Maximum atomic spin moment and density of states near the Fermi level, point defects in crystals that contain aluminium

Listed here are 10 point defects in crystals that contain aluminium and their maximum atomic spin moment and density of states near the Fermi level, each value calculated by FLEUR MaX-R8.1 with PBEsol.

```
crystal	crystal structure	defect	max. spin moment of an atom (μB)	DOS within 0.4 eV of the Fermi level (states/eV per atom)
Al2Co3Ir3	P-6m2	16.7% Ni	1.3	1.20
VAl3	I4/mmm	20% Fe	1.6	0.38
Al4Co3Ir	P4/mmm	16.7% Mn	0.6	0.51
Mn2AlB2	Cmmm	25% Mo	0.6	0.58
EuAl2Si2	P-3m1	16.7% Bi	6.7	1.31
AlCo2Rh	Pmmm	25% Ag	1.2	1.29
CeAl2	cubic Laves	25% Zr	0.6	1.54
AlFe3	Cu3Au type	Fe-on-Al antisite, cell of 32 atoms	2.4	0.87
Al2RhRu	P4/mmm	25% Mn	2.7	0.36
Ti2Al3Co	P4mm	16.7% Zn	0.3	0.73
```

Maximum atomic spin moment spans from 0.3 μB for Ti2Al3Co with 16.7% Zn to 6.7 μB for EuAl2Si2 with 16.7% Bi. No clear relation between density of states near the Fermi level and maximum atomic spin moment shows in this table. Similar density of states near the Fermi level, different maximum atomic spin moment: EuAl2Si2 with 16.7% Bi at 1.31 states/eV per atom and 6.7 μB, AlCo2Rh with 25% Ag at 1.29 states/eV per atom and 1.2 μB.